### Table of electron affinity and minimum direct gap for films with (110) faces

We calculate the electron affinity and minimum direct gap of 9 films with (110) faces with LDA, using GPAW 26.7.0, and collect the results in the table below. All structures come from a prior relaxation with PBEsol.

| crystal | crystal structure | film | electron affinity (eV) | minimum direct gap (eV) |
|---|---|---|---|---|
| CdO(110) | zinc blende | 10.7 Å | 5.732 | 0.4 |
| AlP(110) | zinc blende | 5.8 Å | 5.314 | 0.5 |
| AlCuSe2(110) | I-42d | 7.9 Å | 4.245 | 1.6 |
| SiC(110) | zinc blende | 13.9 Å, H-capped | 3.625 | 1.7 |
| GaN(110) | zinc blende | 7.9 Å | 4.518 | 1.7 |
| GaAgTe2(110) | I-42d | 4.5 Å | 4.022 | 1.8 |
| MgCdTe2(110) | I-42d | 6.9 Å | 3.791 | 1.9 |
| CsTlICl(110) | P4mm | 17.1 Å | 2.554 | 2.5 |
| MgWO4(110) | I4_1/amd | 9.5 Å | 3.876 | 3.7 |

Most crystals that have a larger electron affinity show a smaller minimum direct gap. Compare MgWO4(110) with SiC(110): MgWO4(110) has the larger electron affinity, 3.876 eV against 3.625 eV, while its minimum direct gap of 3.7 eV is larger than the 1.7 eV of SiC(110). The table places MgWO4(110) at one end of the minimum direct gap range, with 3.7 eV, and CdO(110) at the other, with 0.4 eV.